## Data set: elastic constant C33 and maximum zone-centre phonon frequency without LO shift of crystals that contain titanium

We calculate the elastic constant C33 and maximum zone-centre phonon frequency without LO shift of 7 crystals that contain titanium with rev-vdW-DF2, running VASP 6.6.1, and collect the results in this table.

```
crystal,C33 (GPa),"max. phonon at Γ, no LO shift (cm⁻¹)"
TiPbBr6 (P312),21.2,232.84
Zr2TiVS8 (P-3m1),42.1,367.24
TiTe2 (CdI2 type),47.3,266.18
TiTaS4 (P-3m1),52.2,393.46
PbTiO3 (P4mm),51.7,643.52
TiSiC2 (P-6m2),182.4,783.05
TiSeS (P3m1),44.5,353.08
```

- A higher elastic constant C33 generally goes with a higher maximum zone-centre phonon frequency without LO shift in this table.
- The tendency does not hold for TiTe2 and Zr2TiVS8. Although TiTe2 has a higher elastic constant C33 (47.3 GPa, against 42.1 GPa for Zr2TiVS8), its maximum zone-centre phonon frequency without LO shift of 266.18 cm⁻¹ is lower than the 367.24 cm⁻¹ of Zr2TiVS8.
- The table's highest maximum zone-centre phonon frequency without LO shift belongs to TiSiC2 (783.05 cm⁻¹), its lowest to TiPbBr6 (232.84 cm⁻¹).